Computed values of density of states near the Fermi level and maximum atomic spin moment for point defects in crystals that contain titanium

Listed here are the density of states near the Fermi level and maximum atomic spin moment of 10 point defects in crystals that contain titanium, each value calculated with PBEsol in the unnamed code.

| crystal | crystal structure | defect | DOS within 0.4 eV of the Fermi level (states/eV per atom) | max. spin moment of an atom (μB) |
|---|---|---|---|---|
| Hf4TiC5 | R-3m | Mn-doped, cell of 30 atoms | 0.2 | 2.27 |
| Ti3NbAl2N2 | P3m1 | Mn-doped, cell of 32 atoms | 0.5 | 2.16 |
| TiBe3 | R-3m | 11.1% V | 0.5 | 0.60 |
| TiAl4Mo | C2/m | Cr-doped, cell of 24 atoms | 0.5 | 1.03 |
| TiRuO4 | Cmmm | In-doped, cell of 24 atoms | 0.6 | 0.00 |
| TiVTe4 | – | Bi-doped, sheet, cell of 36 atoms | 0.7 | 1.23 |
| Ti4NiRu5 | P4/mmm | 5% Fe | 0.7 | 2.38 |
| TiCo | CsCl type | far pair of Fe dopants, cell of 32 atoms | 1.0 | 0.89 |
| Ti3Mn8Al | P3m1 | Mn vacancy (site 1 of 4), cell of 35 atoms | 1.1 | 1.44 |
| Ti | hcp | Fe-doped, cell of 36 atoms | 1.3 | 2.30 |

Sorting the crystals by density of states near the Fermi level does not bring their maximum atomic spin moment into any recognisable order. The density of states near the Fermi level of Fe-doped Ti, 1.3 states/eV per atom, is the highest in the table, and that of Mn-doped Hf4TiC5, 0.2 states/eV per atom, is the lowest.